Here we consider 10 crystals with the rock-salt structure and report their bulk modulus and density of states near the Fermi level, which were calculated at the LDA level with SIESTA.

```
crystal  bulk modulus (GPa)  DOS within 0.2 eV of the Fermi level (states/eV per atom)
TaC                   365.8                                                       0.30
NbGe                  168.6                                                       0.72
TiAs                  130.4                                                       0.75
YP                     96.6                                                       0.12
YAs                    89.7                                                       0.11
AlAs                   86.4                                                       0.39
InAs                   75.8                                                       0.56
YSb                    72.1                                                       0.15
InSe                   61.3                                                       0.48
SnBi                   57.5                                                       0.55
```

For these crystals, the density of states near the Fermi level and the bulk modulus appear to vary independently of one another. The series YP 96.6 GPa, YAs 89.7 GPa, YSb 72.1 GPa shows the bulk modulus falling at every step as one element descends its group.